Calculations with PBE in the unnamed code provided the volume per atom and density of the 12 crystals that contain lithium collected in the following table. The column for mean atomic mass is derived from the composition of each crystal rather than from the calculations.

```
crystal   structure  volume per atom (Å³)  mean atomic mass (u)  density (g/cm³)
Li3H2          R-3m                 10.14                     5             0.75
LiBe4        P4/mmm                 14.86                     9             0.96
Li2Si4P      P6/mmm                 34.18                    22             1.09
Li4SiN        P-6m2                 14.04                    12             1.38
LiCl         P6_3mc                 20.95                    21             1.68
LiB2          P-6m2                  7.67                    10             2.06
LiSi2B3       P-6m2                 12.38                    16             2.13
LiSi2B3        R-3m                 12.15                    16             2.18
LiGaO        P4/mmm                 16.09                    31             3.19
LiGe6As8      Fm-3m                 28.51                    69             4.05
Li3Os         P-3m1                 15.13                    53             5.79
LiBi3        P4/mmm                 32.19                   158             8.18
```

- The volume per atom ranges from 7.67 Å³ for LiB2 to 34.18 Å³ for Li2Si4P.
- In general, the mean atomic mass tends to be higher where the volume per atom is larger.
- One deviation concerns LiBe4 and LiSi2B3 (R-3m). The volume per atom is larger for LiBe4, at 14.86 Å³ against 12.15 Å³, but the mean atomic mass of LiBe4, 9 u, is lower than that of LiSi2B3 (R-3m), 16 u.
- Taken as a group, the 3 crystals that contain boron reach a mean volume per atom of 10.73 Å³. The mean for the rest of the table is 20.68 Å³.

The volumes given by PBE are typically a little too large, and the resulting densities accordingly a little too low.